Calculated longitudinal speed of sound, bulk modulus, Debye temperature and mean nearest-neighbour distance of crystals of three elements

This table lists 7 crystals of three elements together with their longitudinal speed of sound, bulk modulus, Debye temperature and mean nearest-neighbour distance, each computed with MACE-MPA-0 as implemented in MACE 0.3.16.

```
crystal          structure  longitudinal speed of sound (km/s)  bulk modulus (GPa)  elastic Debye temperature (K)  mean nearest-neighbour distance (Å)
Pb2SeS                P3m1                                2.61               30.21                         154.10                               2.9451
BaLi9Co2            P6/mmm                                3.73               17.88                         262.92                               2.6589
MnNiS2                R-3m                                5.16               80.57                         378.50                               2.4455
Sr3Ni2O5              Immm                                5.15               75.30                         410.67                               2.1575
AlCuO2                P3m1                                5.64               92.51                         420.29                               1.8310
YTaN2             P6_3/mmc                                6.77              267.68                         557.74                               2.2646
AlSbO3    cubic perovskite                                7.20              188.25                         586.00                               2.0542
```

On the whole, the data show a positive tendency, with a higher Debye temperature mostly found alongside a higher longitudinal speed of sound. One exception is MnNiS2 relative to Sr3Ni2O5. The longitudinal speed of sound is 5.16 km/s for MnNiS2 and 5.15 km/s for Sr3Ni2O5, but the Debye temperature of MnNiS2, 378.50 K, is lower than the 410.67 K of Sr3Ni2O5. A mean longitudinal speed of sound of 6.00 km/s is obtained for the 3 crystals that contain oxygen, as opposed to 4.57 km/s for the rest of the set.